Calculated maximum shift of a host atom, outward shift of the neighbours and maximum gap near the Fermi level for a set of phosphorus vacancies

The following table reports calculated values of the maximum shift of a host atom, outward shift of the neighbours and maximum gap near the Fermi level for 14 phosphorus vacancies, obtained at the PBE level in VASP.

\begin{tabular}{lrrrrr}
\hline
crystal & crystal structure & defect & max. shift of a host atom (Å) & mean outward shift of neighbours (Å) & max. gap near the Fermi level (eV) \\
\hline
Al3Ga2InP6 & P31m & P vacancy (next to 3 Al and 1 Ga), cell of 35 atoms & 0.4 & -0.1 & 0.9 \\
Ga2AsP & P3m1 & P vacancy, cell of 35 atoms & 0.6 & -0.2 & 0.3 \\
Li2ZnCdP2 & R3m & P vacancy (next to 1 Cd, 4 Li and 3 Zn), cell of 23 atoms & 0.4 & -0.1 & 0.2 \\
Ga3In2As2P3 & Cm & P vacancy (next to 1 Ga and 3 In), cell of 29 atoms & 0.4 & -0.2 & 0.8 \\
AlGa3P4 & P3m1 & P vacancy (site 2 of 4), cell of 31 atoms & 0.3 & -0.1 & 0.4 \\
AlGa2As2P & Imm2 & P vacancy, cell of 29 atoms & 0.4 & -0.2 & 0.3 \\
B2PN & P-4m2 & P vacancy, cell of 31 atoms & 0.4 & -0.3 & 0.7 \\
B3SbP2 & P3m1 & P vacancy (site 1 of 2), cell of 23 atoms & 0.9 & 0.7 & 0.4 \\
AlP & zinc blende & P vacancy, cell of 31 atoms & 0.2 & -0.2 & 1.5 \\
Ga5InP6 & Cm & P vacancy (site 5 of 6), cell of 23 atoms & 0.6 & -0.2 & 0.4 \\
AlGaInP3 & Imm2 & P vacancy (next to 2 Al and 2 Ga), cell of 29 atoms & 0.3 & -0.1 & 0.8 \\
ZrP2H2O6 & – & P vacancy, sheet, cell of 32 atoms & 1.6 & -0.5 & 2.5 \\
In5SbP4 & R3m & P vacancy (site 1 of 4), cell of 29 atoms & 0.4 & -0.3 & 0.2 \\
OsP2 & Pnnm & P vacancy, cell of 23 atoms & 0.3 & 0.2 & 0.5 \\
\hline
\end{tabular}

Knowing the maximum gap near the Fermi level of a crystal in this set says little about its maximum shift of a host atom, since the two vary without any evident pattern.